Calculations with VASP at the HSEsol level furnish the minimum direct gap and electron affinity of the 9 films with (11-20) faces that contain oxygen collected in the following table. The calculations start from structures that had been relaxed with PBE.

```
crystal           crystal structure                    film  minimum direct gap (eV)  electron affinity (eV)
InCuO2(11-20)              P6_3/mmc                   8.4 Å                     1.44                     4.1
AlInCu2O4(11-20)              P-3m1                   7.8 Å                     1.51                     4.0
LaInCu2O4(11-20)                  –  8 Å, In at the surface                     2.71                     3.4
LaAlCu2O4(11-20)                  –  8 Å, Al at the surface                     3.53                     2.9
LaCuO2(11-20)                     –  8 Å, La at the surface                     3.62                     1.4
MgZnO2(11-20)                   R3m                   4.9 Å                     3.70                     3.1
MgAlGaO4(11-20)                 R3m                   7.9 Å                     3.92                     3.1
YScO3(11-20)                   P3m1                   7.1 Å                     4.45                     1.4
YAlO3(11-20)                   R-3c                  10.6 Å                     5.52                     2.1
```

There is a general tendency for the minimum direct gap to be smaller in those crystals whose electron affinity is larger. Compare MgAlGaO4(11-20) with LaCuO2(11-20): the electron affinity is larger for MgAlGaO4(11-20) (3.1 eV, against 1.4 eV), whereas the minimum direct gap is larger (3.92 eV, against 3.62 eV). A mean electron affinity of 3.8 eV is found for the 3 crystals that contain indium, and one of 2.3 eV for the remaining crystals.